Below are the band gap and lattice parameter a of 9 crystals with the cubic perovskite structure. These were computed, not measured. We used LAK as run in VASP. We did not calculate the mean atomic mass. We read it off the chemical formula.

| crystal | band gap (eV) | a (Å) | mean atomic mass (u) |
|---|---|---|---|
| KTaSe3 | 0.0 | 5.13 | 91.4 |
| KTaS3 | 0.0 | 4.87 | 63.2 |
| BaPbO3 | 0.0 | 4.35 | 78.5 |
| CaZrO3 | 4.0 | 4.14 | 35.9 |
| HfGeO3 | 1.8 | 4.10 | 59.8 |
| SnPbO3 | 2.4 | 4.10 | 74.8 |
| BaMoO3 | 0.0 | 4.10 | 56.3 |
| ScBiO3 | 1.1 | 4.09 | 60.4 |
| TiClF3 | 0.0 | 3.98 | 28.1 |

- We saw a tendency in the table. Where the mean atomic mass was higher, the lattice parameter a was mostly larger too.
- An exception appeared with ScBiO3. Its mean atomic mass of 60.4 u exceeded the 35.9 u of CaZrO3. Its lattice parameter a of 4.09 Å was nonetheless smaller than that of CaZrO3, which was 4.14 Å.
- KTaSe3 had the largest lattice parameter a in the table, 5.13 Å. TiClF3 had the smallest, 3.98 Å.
- Among the crystals that contain oxygen, 6 in all, the lattice parameter a averaged 4.15 Å. The remaining crystals averaged 4.66 Å.